Each row gives one of 16 point defects in crystals that contain magnesium. The columns hold the defect formation energy and maximum gap near the Fermi level, as calculated with PBEsol in GPAW.

```
crystal     crystal structure                                                                      defect  defect formation energy (eV)  max. gap near the Fermi level (eV)
MgTe                 wurtzite                                            O interstitial, cell of 37 atoms                          -1.4                               1.787
MgGeN2                   P3m1  O interstitial, +1.6% biaxial strain in the (0001) plane, cell of 37 atoms                          -0.3                               0.282
Mg2Zn3SeS4                R3m                            Se-on-S antisite (site 2 of 4), cell of 30 atoms                           0.3                               1.805
Mg3CdF8                  Pmmm                                            H interstitial, cell of 37 atoms                           2.2                               4.204
MgZn2CdO4                P3m1                                           Cd interstitial, cell of 33 atoms                           2.9                               0.259
Mg5ZnS6                  Cmmm                                   S vacancy (site 2 of 4), cell of 23 atoms                           3.1                               1.712
MgSe3N                      –                                         Mg vacancy, sheet, cell of 29 atoms                           3.1                               0.557
MgZn5Se3S3               P3m1                                  Se vacancy (site 3 of 3), cell of 35 atoms                           3.5                               1.626
Mg2Zn2SeS3               P3m1                                                Se vacancy, cell of 31 atoms                           3.6                               1.649
Mg6TeSe3S2               P3m1                                  Se vacancy (site 3 of 3), cell of 47 atoms                           3.9                               1.377
CaMg5Te6                   Cm                           Mg-on-Te antisite (site 6 of 6), cell of 24 atoms                           4.2                               1.172
MgIn4CdO8               F-43m                         O vacancy (next to 3 In and 1 Mg), cell of 27 atoms                           4.3                               0.500
Mg3H2Cl4               I4/mmm                                  Mg vacancy (6-fold site), cell of 35 atoms                           5.5                               1.844
Mg4Si3SnN8                P-4                                  Mg vacancy (site 3 of 3), cell of 31 atoms                           6.0                               2.006
MgZnCdO3                   Cm       Mg vacancy, +1% biaxial strain in the (11-20) plane, cell of 23 atoms                           7.4                               0.921
Mg2GeSnN4                  Pc                                                Sn vacancy, cell of 31 atoms                           8.4                               1.034
```

The maximum gap near the Fermi level ranges from 0.259 eV for the Cd interstitial in MgZn2CdO4 to 4.204 eV for the H interstitial in Mg3CdF8. No clear link between defect formation energy and maximum gap near the Fermi level appears here. Split the table into the 3 crystals that contain oxygen and the rest. The mean maximum gap near the Fermi level is 0.560 eV for the first group and 1.620 eV for the second.